Calculations with SevenNet-l3i5 in SevenNet supply the minimum optical phonon frequency and volume per atom of 10 crystals of four elements, and the table collects the results.

```
crystal               min. optical phonon at Γ (cm⁻¹)  volume per atom (Å³)
Ti2Al3N3O4 (I-4m2)                            -311.59                  11.1
LaTaS2O2 (R-3m)                               -119.01                  17.9
Zr4Ti4CdAg3 (I4mm)                              39.63                  19.7
Ti3Mo3Si2C4 (P-3m1)                             52.95                  12.1
CrMo3C2N2 (P-6m2)                               77.39                   9.9
ZnSiSbP (I2_12_12_1)                            80.48                  23.2
Nb3AlPtMo3 (R3)                                 95.93                  16.6
Mn3GaCo3Sn (P4mm)                               99.42                  12.5
ScAlGaN3 (Cm)                                  128.31                  12.3
VWSi3Ge (P4mm)                                 135.63                  13.6
```

Comparing the volume per atom with the minimum optical phonon frequency across the table, we find no consistent pattern connecting them. Of all the crystals in the table, VWSi3Ge has the highest minimum optical phonon frequency, at 135.63 cm⁻¹, whereas Ti2Al3N3O4 has the lowest minimum optical phonon frequency, at -311.59 cm⁻¹.

The table lists phonon frequencies, and any negative value among them denotes an imaginary frequency. When such a value appears, the structure is not stable in the form considered. Calculations of this kind do not show whether all of these crystals can actually be made, and some of them exist only on paper.